We consider 12 crystals that contain rhodium. Their net spin moment per atom, density of states near the Fermi level and degree of spin polarisation near the Fermi level were calculated with FLEUR at the PBEsol level and are listed below. The calculations use structures that had previously been relaxed with PBE. Of the quantities listed, only the mean atomic mass is obtained from the formula rather than from the calculations.

```
crystal   structure  net moment per atom (μB)  mean atomic mass (u)  DOS within 0.2 eV of the Fermi level (states/eV per atom)  degree of spin polarisation (%)
TbRhSi3        I4mm                     1.165                  69.2                                                        1.5                               81
Fe5CuRh4       P4/m                     1.949                  75.4                                                        1.0                               76
Fe5CoRh4       P4/m                     2.128                  75.0                                                        0.9                               75
Co4AgRh         P-6                     1.309                  74.4                                                        0.8                               67
Co3Rh          Cmmm                     1.440                  69.9                                                        1.3                               57
Co2PtRh        R-3m                     1.164                 104.0                                                        1.2                               52
CeIn5Rh      P4/mmm                     0.108                 116.7                                                        1.0                               46
Co2Rh     CdI2 type                     1.348                  73.6                                                        1.3                               41
Sr2RhO4      I4/mmm                     0.151                  48.9                                                        0.5                               40
CoRh          P-3m1                     0.925                  80.9                                                        1.4                               21
MnCoRh6       P-6m2                     0.056                  91.4                                                        1.4                               19
CuRh           Pmma                     0.352                  83.2                                                        1.3                                9
```

Of the crystals listed, TbRhSi3 has the highest degree of spin polarisation near the Fermi level, 81 %, and CuRh the lowest, 9 %. As the degree of spin polarisation near the Fermi level increases, the net spin moment per atom mostly increases too. An exception is TbRhSi3. Its degree of spin polarisation near the Fermi level of 81 % exceeds the 57 % of Co3Rh, but its net spin moment per atom, 1.165 μB, is smaller than that of Co3Rh, 1.440 μB. Another case that does not follow the tendency concerns CeIn5Rh and CoRh. CeIn5Rh has the higher degree of spin polarisation near the Fermi level of the two (46 % compared with 21 %), whereas its net spin moment per atom is smaller, at 0.108 μB compared with 0.925 μB for CoRh.